How sheets that contain selenium differ in band gap, ionisation energy, mean nearest-neighbour distance and electron affinity

Here are 6 sheets that contain selenium, with their band gap, ionisation energy, mean nearest-neighbour distance and electron affinity as calculated with SCAN using GPAW 26.7.0.

```
crystal,band gap (eV),ionisation energy (eV),mean nearest-neighbour distance (Å),electron affinity (eV)
ZnAl2Se4,1.6,4.929,2.39,3.340
GaSe,2.4,6.048,2.45,3.604
InCuSe2,1.4,5.432,2.60,4.040
InSe,1.9,6.201,2.64,4.258
HfSe2,1.0,5.891,2.66,4.919
SnSe2,1.1,6.328,2.71,5.240
```

GaSe tops the list for band gap with 2.4 eV, while HfSe2 comes last with 1.0 eV. By and large, the larger the band gap, the smaller the mean nearest-neighbour distance. GaSe and ZnAl2Se4 go against this tendency. GaSe has the larger band gap (2.4 eV against 1.6 eV), yet its mean nearest-neighbour distance is larger than that of ZnAl2Se4: 2.45 Å compared with 2.39 Å.